### Table of effective electron mass and minimum direct gap for crystals that contain strontium

In this exercise we look at 6 crystals that contain strontium. Their effective electron mass and minimum direct gap were calculated with PBE+D3(BJ), using SIESTA 5.4.2, and are listed in the table.

```json
[
  {"crystal": "KSr2AsBr2", "structure": "P-6m2", "electron mass (mₑ)": 0.24, "minimum direct gap (eV)": 0.8},
  {"crystal": "SrLa4HgSe8", "structure": "I-4", "electron mass (mₑ)": 0.20, "minimum direct gap (eV)": 0.7},
  {"crystal": "K5Sr2As3", "structure": "I4/mmm", "electron mass (mₑ)": 0.15, "minimum direct gap (eV)": 0.4},
  {"crystal": "KSr2AsCl2", "structure": "P-6m2", "electron mass (mₑ)": 0.27, "minimum direct gap (eV)": 0.7},
  {"crystal": "SrF2", "structure": "fluorite", "electron mass (mₑ)": 0.50, "minimum direct gap (eV)": 7.0},
  {"crystal": "SrLi2SnS4", "structure": "I-42m", "electron mass (mₑ)": 0.73, "minimum direct gap (eV)": 2.3}
]
```

On the whole, the effective electron mass is larger where the minimum direct gap is larger. Compare KSr2AsBr2 with KSr2AsCl2. The minimum direct gap of KSr2AsBr2 is larger (0.8 eV against 0.7 eV), while its effective electron mass is smaller (0.24 mₑ against 0.27 mₑ). Splitting the table, the 3 crystals that contain potassium give a mean minimum direct gap of 0.6 eV and the remaining ones 3.3 eV.